We look at 6 point defects in crystals that contain vanadium in this table. The distance to the site's neighbours, density of states near the Fermi level and change in volume per atom were calculated with BEEF-vdW, using VASP.

```
crystal  crystal structure                      defect  mean distance to neighbours (Å)  DOS within 0.4 eV of the Fermi level (states/eV per atom)  change in volume (%)
VB2                 P6/mmm   W-doped, cell of 24 atoms                            2.340                                                       0.42                 1.800
V3Cu2               I4/mmm  Zn-doped, cell of 25 atoms                            2.759                                                       0.82                 0.684
VIr                 P4/mmm  Nb-doped, cell of 32 atoms                            2.772                                                       1.10                 1.074
V3Co                 Pm-3n  Pt-doped, cell of 32 atoms                            2.665                                                       1.17                 1.462
V3Ge                 Pm-3n  As-doped, cell of 32 atoms                            2.653                                                       1.28                -0.210
V3Sn                 Pm-3n                    4.17% Mo                            2.897                                                       1.37                 0.373
```

The change in volume per atom spans a range from -0.210 % for As-doped V3Ge to 1.800 % for W-doped VB2. The density of states near the Fermi level and the change in volume per atom mostly move in opposite directions here. Where the density of states near the Fermi level is higher, the change in volume per atom is usually smaller. Pt-doped V3Co and Zn-doped V3Cu2 break the pattern. Pt-doped V3Co has the higher density of states near the Fermi level, at 1.17 states/eV per atom against 0.82 states/eV per atom. Its change in volume per atom, 1.462 %, is larger than the 0.684 % of Zn-doped V3Cu2.